The data cover 12 point defects in crystals that contain copper. Their change in volume per atom and distance to the site's neighbours were computed in UPET 0.3.1 at the PET-OMat-S level.

| crystal | crystal structure | defect | change in volume (%) | mean distance to neighbours (Å) |
|---|---|---|---|---|
| ZnCu2GeSe4 | I-4 | B-doped, cell of 32 atoms | −2.32 | 2.14 |
| Cu2ZnSnSe4 | I-4 | Pt-doped, cell of 40 atoms | −1.46 | 2.46 |
| MgCuSb | half-Heusler | 25% Ag | −0.33 | 2.70 |
| NbCu3S4 | P-43m | 12.5% Cl | 0.55 | 2.66 |
| TiAl4Cu | Cmmm | Li-doped, cell of 24 atoms | 0.90 | 2.66 |
| NiCuS2 | P3m1 | Pt-doped, cell of 36 atoms | 1.18 | 2.35 |
| Mg2CuAgSb2 | R3m | Zn-doped, cell of 24 atoms | 1.80 | 2.83 |
| NiCu | R-3m | 6.25% Au | 1.96 | 2.58 |
| Cu | fcc | Au-doped, cell of 27 atoms | 2.23 | 2.62 |
| LaCu4Pd | R3m | In-doped, cell of 24 atoms | 2.37 | 2.89 |
| Al2Cu | I4/mcm | 6.25% Na | 2.69 | 3.07 |
| Al3Cu2 | P-3m1 | 16.7% Sn | 6.98 | 2.92 |

Among these crystals, the change in volume per atom is largest for Al3Cu2 with 16.7% Sn (6.98 %). It is smallest for B-doped ZnCu2GeSe4 (−2.32 %). Crystals with a larger change in volume per atom mostly have a larger distance to the site's neighbours as well. This is a tendency, and exceptions occur. Against the trend, the distance to the site's neighbours of NiCu with 6.25% Au is smaller than that of MgCuSb with 25% Ag, at 2.58 Å against 2.70 Å. This holds although the change in volume per atom of NiCu with 6.25% Au is larger, at 1.96 % against −0.33 %.